This table collects calculated bulk modulus, density and shear modulus for 8 crystals that contain oxygen. The method throughout is MACE-MPA-0, and the program is MACE.

```
crystal                 bulk modulus (GPa)  density (g/cm³)  shear modulus (GPa)
Ba3GeO (Pm-3m)                          41              5.3                   22
KLi3Nb4O12 (R3)                         77              4.3                   34
Li4Cd2SiGeO8 (Pm)                       80              4.2                   38
La4TeS3O4 (Cm)                          88              5.7                   33
Ba4TiRuO8 (Cmmm)                        95              6.2                   47
Y2SiSnO7 (Cm)                           98              4.5                   37
Sr2CuTeO6 (Fm-3m)                      116              5.9                   45
Ta2AlRuPb4O12 (I4/mmm)                 170              9.6                   74
```

The highest density in the table belongs to Ta2AlRuPb4O12 (9.6 g/cm³). The lowest density belongs to Li4Cd2SiGeO8 (4.2 g/cm³). The density and the bulk modulus tend to go together here. Where the density is higher, the bulk modulus is mostly higher as well. One exception is Ba3GeO. Its density is higher than that of Li4Cd2SiGeO8 (5.3 g/cm³ against 4.2 g/cm³), yet its bulk modulus is lower (41 GPa against 80 GPa). The same departure from the tendency also appears for La4TeS3O4 and Y2SiSnO7: the density of La4TeS3O4 is higher (5.7 g/cm³ versus 4.5 g/cm³), but its bulk modulus is lower, at 88 GPa compared with 98 GPa.